# Crystals of three elements: density of states near the Fermi level, degree of spin polarisation near the Fermi level and maximum atomic spin moment

Using Quantum ESPRESSO 7.5 with PBEsol, density of states near the Fermi level, degree of spin polarisation near the Fermi level and maximum atomic spin moment were computed for 9 crystals of three elements, and these values make up the table below. Structural relaxation was not part of these runs: it had been done before with PBE. Unlike the other columns, the mean atomic mass comes from the chemical formula, not from the calculations.

| crystal | DOS within 0.2 eV of the Fermi level (states/eV per atom) | degree of spin polarisation (%) | mean atomic mass (u) | max. spin moment of an atom (μB) |
|---|---|---|---|---|
| SrMnPb2 (I4/mmm) | 0.78 | 13.68 | 139.2 | 3.8 |
| BaTi3O6 (P4/mmm) | 0.51 | 69.69 | 37.7 | 1.0 |
| Cr2TeSe (P-3m1) | 0.56 | 48.92 | 77.6 | 3.6 |
| CoNi2Cu (P4mm) | 1.10 | 67.75 | 60.0 | 1.8 |
| Zr2Co3Os (R-3m) | 1.18 | 7.64 | 91.6 | 0.3 |
| MgFeO3 (R-3) | 0.59 | 100.00 | 25.6 | 1.6 |
| Co2PtRh (Cmmm) | 1.30 | 48.80 | 104.0 | 2.0 |
| CrWN2 (P3m1) | 0.46 | 45.23 | 66.0 | 1.5 |
| Al5Co3Ir2 (P-6m2) | 1.11 | 0.68 | 69.6 | 1.1 |

Reading down the column, MgFeO3 has the highest degree of spin polarisation near the Fermi level, 100.00 %, and Al5Co3Ir2 the lowest, 0.68 %. As a rule, though not without exceptions, a higher mean atomic mass goes with a lower degree of spin polarisation near the Fermi level in this table. Compare Co2PtRh with Al5Co3Ir2. With 104.0 u against 69.6 u, Co2PtRh has the higher mean atomic mass, and still its degree of spin polarisation near the Fermi level is higher: 48.80 % against 0.68 %.